What follows are the calculated maximum gap near the Fermi level and maximum atomic spin moment of 10 point defects in crystals that contain oxygen. The method was PBEsol, and the program was GPAW. These calculations start from structures relaxed with r2SCAN.

\begin{tabular}{lrrrr}
\hline
crystal & crystal structure & defect & max. gap near the Fermi level (eV) & max. spin moment of an atom (μB) \\
\hline
LiTaO3 & R3c & Ta vacancy, cell of 39 atoms & 2.49 & 0.6 \\
AlCuO2 & P6\_3/mmc & Fe-doped, cell of 32 atoms & 0.20 & 2.8 \\
Na2SeO4 & Fddd & Se vacancy, cell of 27 atoms & 1.88 & 0.9 \\
MgSiO3 & Cmcm & 25\% Bi & 3.35 & 0.3 \\
ZrHf3O8 & P-4m2 & 16.7\% Ta & 3.80 & 0.6 \\
AlGa3O6 & R3 & Zn-doped, cell of 40 atoms & 3.24 & 0.1 \\
MgZn2O3 & P3m1 & 8.33\% N & 0.96 & 0.2 \\
SiO2 & C2/c & Br-doped, cell of 36 atoms & 2.92 & 0.3 \\
TaVO5 & P2\_1/m & 5\% N & 0.77 & 0.2 \\
Li3BiO4 & P2/c & 4.17\% F & 0.98 & 0.2 \\
\hline
\end{tabular}

ZrHf3O8 with 16.7% Ta has the largest maximum gap near the Fermi level in the table. The smallest belongs to Fe-doped AlCuO2. For this set of crystals, the maximum atomic spin moment does not track the maximum gap near the Fermi level.